For 9 crystals that contain mercury, the effective electron mass, effective hole mass and mean nearest-neighbour distance come from calculations with PBEsol in VASP. The table collects them.

```
crystal,electron mass (mₑ),hole mass (mₑ),mean nearest-neighbour distance (Å)
TiHgO3 (Imma),0.41,2.055,2.014
HgSiH2O4 (Pmc2_1),0.31,1.431,1.398
Li2HgI4 (P-42m),0.24,0.586,2.748
Al2Hg3S6 (R3),0.18,0.597,2.339
GaInHgS4 (I-4),0.17,0.360,2.349
BeHgS2 (P-4m2),0.16,0.303,2.237
ZnHgSnSe3S (P1),0.11,0.238,2.430
Zn2BeHgTe4 (I-42m),0.09,0.172,2.593
ZnHgSnSe4 (I-4),0.09,0.182,2.497
```

Of all crystals in the table, Li2HgI4 has the largest mean nearest-neighbour distance and HgSiH2O4 the smallest. The mean nearest-neighbour distance and the effective hole mass tend to move in opposite directions. A larger mean nearest-neighbour distance usually comes with a smaller effective hole mass. Li2HgI4 and ZnHgSnSe3S break the tendency. With 2.748 Å, Li2HgI4 has a larger mean nearest-neighbour distance than ZnHgSnSe3S, which has 2.430 Å. Yet the effective hole mass of Li2HgI4, 0.586 mₑ, is larger than that of ZnHgSnSe3S, 0.238 mₑ.